### Films with (001) faces: band gap and ionisation energy

The following table contains band gap and ionisation energy for 9 films with (001) faces. The values were calculated with VASP 6.6.1 at the HSEsol level. The crystal structures were relaxed beforehand with r2SCAN.

```
crystal,crystal structure,film,band gap (eV),ionisation energy (eV)
MgTe(001),rock salt,11.9 Å,1.4,5.54
MgZnO2(001),I4_1/amd,10.6 Å,3.0,5.55
YbS(001),rock salt,8.5 Å,3.0,5.60
YWN3(001),C2/c,11.6 Å,2.6,6.28
CaTiO3(001),Pnma,5.3 Å,4.5,7.05
TiO2(001),Pnma,4.5 Å,3.6,7.43
ScGaO3(001),Pnma,10.0 Å,4.4,7.49
BeO(001),P4_2/mnm,8.1 Å,7.0,8.29
Ta2O5(001),C2/c,13.4 Å,4.2,9.55
```

Of all entries, the ionisation energy is highest for Ta2O5(001) (9.55 eV) and lowest for MgTe(001) (5.54 eV). Crystals with a larger band gap tend to have a higher ionisation energy as well. An exception is formed by CaTiO3(001) and Ta2O5(001): the band gap of CaTiO3(001) (4.5 eV) is larger than that of Ta2O5(001) (4.2 eV), yet its ionisation energy (7.05 eV) is lower than that of Ta2O5(001) (9.55 eV). Averaged over the 6 crystals that contain oxygen, the ionisation energy is 7.56 eV. For the other crystals the average is 5.81 eV.